Here is what I got for 16 crystals that contain mercury. The table lists their density and formation energy, all calculated with PBEsol in VASP.

```
crystal,density (g/cm³),formation energy (eV/atom)
CuAgHg (Imma),12.3,0.129
Hg2TeSe (R-3m),10.1,-0.072
NiHgO2 (P2_1/c),9.5,-0.596
Au2HgSnSe4 (I-42m),7.8,-0.103
ZnHg7Te5Se3 (R3m),7.7,-0.180
ZnHg2Se3 (I-4m2),7.3,-0.338
HgPbTeS (P3m1),7.2,-0.231
BaHgTe2 (R-3m),7.1,-0.739
Cd2Hg4Te3S3 (P3m1),7.0,-0.252
AlAuHg2S4 (I-42m),6.8,-0.384
MnHgTe2 (R3m),6.6,-0.013
SrHgAsBr (Pmm2),6.3,-0.920
Cd3HgTeS3 (Cm),5.8,-0.427
ZnHgSeSO8 (Pm),5.6,-1.027
Zn3HgS4 (P6_3mc),5.3,-0.642
Cs2HgBiCl6 (P4/mmm),4.4,-1.310
```

I get the highest density for CuAgHg, 12.3 g/cm³, and the lowest density for Cs2HgBiCl6, 4.4 g/cm³. I see a tendency for a higher density to come with a higher formation energy, with a few entries that don't follow it. One case that doesn't fit is NiHgO2 compared with MnHgTe2. The density of NiHgO2 is 9.5 g/cm³ and that of MnHgTe2 is 6.6 g/cm³, but the formation energy of NiHgO2 (-0.596 eV/atom) is lower than the -0.013 eV/atom of MnHgTe2.